Table of density and lattice parameter a for a set of crystals of space group P-43m

The table below lists the density and lattice parameter a of 9 crystals of space group P-43m, as calculated with r2SCAN in VASP 6.6.1. The mean atomic mass listed in the table is not a result of the calculations but follows directly from the chemical formula.

```
crystal   density (g/cm³)  mean atomic mass (u)  a (Å)
GaB3As4              5.27                 50.23   5.02
Ga4As3P              5.02                 66.83   5.61
InB3As4              5.41                 55.87   5.16
CsH4F                2.08                 25.99   5.00
In4Sb3As             5.57                112.44   6.45
Ga3InAs4             5.36                 77.96   5.78
Ga4P3N               4.52                 48.23   5.22
Si3N4                3.38                 20.04   4.10
Ga3BAs4              5.32                 64.96   5.45
```

- In general, the higher the mean atomic mass, the larger the lattice parameter a, with some exceptions.
- One departure from the trend concerns GaB3As4 and Ga4P3N. With a mean atomic mass of 50.23 u, GaB3As4 lies above Ga4P3N at 48.23 u, but its lattice parameter a, 5.02 Å, is smaller than that of Ga4P3N, 5.22 Å.
- A distinction can be drawn between the 6 crystals that contain arsenic, with a mean lattice parameter a of 5.58 Å, and the rest, with 4.77 Å.